# How films that contain barium compare in surface energy, mean nearest-neighbour distance and ionisation energy

Each of the 11 films that contain barium in this table comes with its surface energy, mean nearest-neighbour distance and ionisation energy, as calculated with PBE in GPAW 26.7.0.

| crystal | crystal structure | film | surface energy (J/m²) | mean nearest-neighbour distance (Å) | ionisation energy (eV) |
|---|---|---|---|---|---|
| BaSe(001) | rock salt | 6.7 Å | 0.3 | 3.2184 | 4.21 |
| BaI2(010) | Pnma | 10.9 Å | 0.1 | 3.4847 | 6.66 |
| BaZrS3(001) | Pnma | 3.5 Å | 0.8 | 2.5804 | 4.80 |
| BaAg2SnSe4(010) | I222 | 11.6 Å | 0.2 | 2.6517 | 5.31 |
| BaCl2(010) | Pnma | 9.4 Å | 0.2 | 3.0696 | 6.86 |
| BaCd2TeC(11-20) | P3m1 | 4.4 Å | 0.3 | 2.5115 | 3.40 |
| Ba2LaTaO6(010) | C2/m | 12.3 Å | 1.0 | 2.1738 | 4.89 |
| BaLiBi(10-10) | P-62m | 7.3 Å | 0.5 | 3.2012 | 2.78 |
| BaS2(010) | C2/c | 7.2 Å | 0.6 | 2.4525 | 3.56 |
| BaHfCCl(11-20) | R3m | 7.1 Å | 0.6 | 2.3785 | 1.87 |
| BaLi2Si(100) | Pmmn | 4.7 Å | 0.5 | 2.7299 | 2.42 |

Look down the table and a trend appears: crystals whose surface energy is higher usually have a mean nearest-neighbour distance that is smaller. BaLiBi(10-10) and BaAg2SnSe4(010) go against this trend. BaLiBi(10-10) has the higher surface energy (0.5 J/m² against 0.2 J/m²), yet its mean nearest-neighbour distance is larger, at 3.2012 Å against 2.6517 Å. Of all the crystals here, BaI2(010) has the largest mean nearest-neighbour distance (3.4847 Å) and Ba2LaTaO6(010) the smallest (2.1738 Å).